### Band gaps of crystals of four elements

The following table summarizes the band gaps of 10 crystals of four elements, as calculated with VASP at the HSE06 level. The atomic positions and cell parameters had been optimized with LDA before these calculations were performed. No calculation is involved in the mean atomic mass, which is fixed by the formula of each compound.

```
crystal             band gap (eV)  mean atomic mass (u)
Sr2ZrSnO6 (P4/mmm)           5.70                 48.12
HfTiPb2O6 (P4mm)             3.72                 73.68
NaLaTi2O6 (P4/mmm)           3.48                 35.36
ScNbPb2O6 (Pmm2)             3.40                 64.83
HfTiPb2O6 (P4/mmm)           2.82                 73.68
AlInCu2O4 (C2/m)             2.46                 41.61
NbAlPb2O6 (Pmm2)             2.29                 63.03
Li5InTeN2 (P4/mmm)           1.38                 33.90
ZnCdTeSe (R3m)               1.09                 96.09
Sr2RuSnO6 (P4/mmm)           0.00                 49.10
```

Among the crystals considered, Sr2ZrSnO6 has the largest band gap, at 5.70 eV, while the smallest band gap, 0.00 eV, is obtained for Sr2RuSnO6. When the mean atomic mass is compared with the band gap, no clear pattern emerges.